The table below lists the change in volume per atom and maximum gap near the Fermi level of 8 iodine-doped crystals, all calculated with PBE in Quantum ESPRESSO.

\begin{tabular}{lrrrr}
\hline
crystal & crystal structure & defect & change in volume (\%) & max. gap near the Fermi level (eV) \\
\hline
Pb3TeSe2 & C2/m & I-doped, cell of 30 atoms & 1.94 & 0.511 \\
Zn4TeS3 & P-43m & I-doped, cell of 32 atoms & 1.11 & 1.047 \\
TlCl & rock salt & I-doped, cell of 32 atoms & 2.01 & 2.426 \\
MgSe & rock salt & I-doped, cell of 54 atoms & 1.93 & 1.726 \\
Li2Se & antifluorite & I-doped, cell of 48 atoms & 2.20 & 2.721 \\
Mg2TeSe & P-4m2 & I-doped, cell of 32 atoms & 0.97 & 1.784 \\
Zn2SeS & P-4m2 & I-doped, cell of 32 atoms & 4.58 & 1.386 \\
SrTe & rock salt & I-doped, cell of 32 atoms & -0.35 & 1.778 \\
\hline
\end{tabular}

- In this table, the maximum gap near the Fermi level shows no clear dependence on the change in volume per atom.
- The change in volume per atom ranges from -0.35 % for I-doped SrTe to 4.58 % for I-doped Zn2SeS.
- Although their change in volume per atom is nearly identical, 1.94 % for I-doped Pb3TeSe2 and 1.93 % for I-doped MgSe, the two differ clearly in maximum gap near the Fermi level, with 0.511 eV and 1.726 eV.
- Splitting the table, we find a mean change in volume per atom of 0.92 % for the 4 crystals that contain tellurium and of 2.68 % for all others.